### Lattice parameter a, shear modulus and bulk modulus of crystals of space group Pmn2_1 that contain carbon

The table lists the lattice parameter a, shear modulus and bulk modulus of 9 crystals of space group Pmn2_1 that contain carbon. All values were calculated with PET-MAD-S 1.6 in UPET.

| crystal | a (Å) | shear modulus (GPa) | bulk modulus (GPa) |
|---|---|---|---|
| Hf2SiC | 3.21 | 90.59 | 137 |
| VWCN | 2.83 | 230.63 | 311 |
| GeSn2C | 3.85 | 44.92 | 78 |
| RuWCN | 2.87 | 59.97 | 273 |
| Nb4CN3 | 3.00 | 185.60 | 267 |
| SiCN2 | 2.63 | 156.32 | 207 |
| TaWCN | 2.94 | 193.65 | 290 |
| HfWCN | 2.97 | 199.11 | 289 |
| GePb2C | 4.02 | 27.69 | 56 |

The largest lattice parameter a belongs to GePb2C (4.02 Å). The smallest lattice parameter a belongs to SiCN2 (2.63 Å). Sorting by bulk modulus roughly reverses the order by lattice parameter a. Crystals with a higher bulk modulus mostly have a smaller lattice parameter a. The trend does not hold for TaWCN and SiCN2. Bulk modulus: 290 GPa for TaWCN, 207 GPa for SiCN2. Lattice parameter a: 2.94 Å for TaWCN, 2.63 Å for SiCN2. So TaWCN has the higher bulk modulus, but its lattice parameter a is larger.